Table: maximum atomic spin moments of crystals that contain cobalt

Runs in Quantum ESPRESSO with PBEsol gave the maximum atomic spin moments of the 10 crystals that contain cobalt listed in the table. Mean atomic masses were taken from the formulas, not from the calculations.

```
crystal             mean atomic mass (u)  max. spin moment of an atom (μB)
FeCoSb2O6 (R3)                      45.4                               3.4
FeCo2Pd (I4/mmm)                    70.0                               2.8
ZnFeCo2 (P4/mmm)                    59.8                               2.7
Cs2CoSe2 (Ibam)                     96.5                               2.2
Co2CuPt (P2/m)                      94.1                               1.9
Co2NiRu2 (R3m)                      75.7                               1.8
La2VCoSe6 (P4/mmm)                  86.2                               1.3
CrCoO4 (Pnma)                       29.2                               0.5
MgCo3Ni3Sn6 (Cmm2)                  83.8                               0.5
Co2As (Pnma)                        64.3                               0.3
```

In this table, knowing the mean atomic mass of a crystal said little about its maximum atomic spin moment. For the 3 crystals that contain iron, the mean maximum atomic spin moment came to 3.0 μB. For the remaining crystals it came to 1.2 μB.